# Films with (11-20) faces, with calculated band gap, density of states near the Fermi level and surface energy

This table holds calculated band gap, density of states near the Fermi level and surface energy for 12 films with (11-20) faces. The method was PBE, and the program CP2K.

| crystal | crystal structure | film | band gap (eV) | DOS within 0.2 eV of the Fermi level (states/eV per atom) | surface energy (J/m²) |
|---|---|---|---|---|---|
| Ti2BrN(11-20) | P-6m2 | 9.3 Å | 0.000 | 0.8 | 0.294 |
| ZnNiSe2(11-20) | R-3m | 3.6 Å | 0.000 | 1.2 | 0.331 |
| Pb2PF(11-20) | R-3m | 6.2 Å | 0.000 | 0.3 | 0.563 |
| PtTe(11-20) | R-3m | 7.9 Å | 0.000 | 0.5 | 0.742 |
| HfTaO4(11-20) | R-3m | 7.1 Å | 0.000 | 0.4 | 1.072 |
| NbVN2(11-20) | P3m1 | 4.7 Å | 0.000 | 0.5 | 1.261 |
| Al4CoRh(11-20) | R-3m | 8.1 Å | 0.000 | 0.5 | 1.408 |
| MoSiC2(11-20) | R3m | 7.8 Å | 0.000 | 0.5 | 1.817 |
| Ni(11-20) | hcp | 5.0 Å | 0.000 | 1.9 | 2.292 |
| Ti2C(11-20) | R-3m | 6.2 Å | 0.000 | 1.2 | 2.940 |
| MoC(11-20) | WC type | 7.3 Å | 0.000 | 0.5 | 3.304 |
| ZrHfCN(11-20) | R3m | 4.9 Å | 0.000 | 0.4 | 3.312 |

No clear connection between the density of states near the Fermi level and the surface energy is apparent in these data. Of the crystals listed, 4 contain carbon. Their mean surface energy is 2.843 J/m², while that of the others is 0.995 J/m².